### Calculated mean nearest-neighbour distances for crystals that contain iridium

I ran SCAN calculations in VASP 6.6.1 on 10 crystals that contain iridium, and the table below collects their mean nearest-neighbour distances. The mean atomic mass needs no calculation. It is fixed by the formula.

| crystal | mean nearest-neighbour distance (Å) | mean atomic mass (u) |
|---|---|---|
| IrSb3 (Im-3) | 2.6077 | 139 |
| Ga3Ir (P4_2/mnm) | 2.4271 | 100 |
| Ni2IrSi6 (P-3m1) | 2.3399 | 53 |
| RhIr (P4/mmm) | 2.6699 | 148 |
| Ba2LaIrO6 (R-3) | 2.1722 | 70 |
| LuIr3B2 (P6/mmm) | 2.3264 | 129 |
| YIr2Si2 (I4/mmm) | 2.5209 | 106 |
| TiIr2W (P4/mmm) | 2.7134 | 154 |
| Co2Ir (I4/mmm) | 2.4869 | 103 |
| TaIr3 (Cu3Au type) | 2.7233 | 189 |

The largest mean nearest-neighbour distance in the table belongs to TaIr3, at 2.7233 Å, and the smallest to Ba2LaIrO6, at 2.1722 Å. Crystals with a higher mean atomic mass mostly have a larger mean nearest-neighbour distance as well, though not in every case. I note an exception in LuIr3B2 and Ga3Ir. The mean atomic mass is 129 u for LuIr3B2 and 100 u for Ga3Ir, and the mean nearest-neighbour distance is 2.3264 Å and 2.4271 Å, so the mean nearest-neighbour distance of LuIr3B2 is smaller.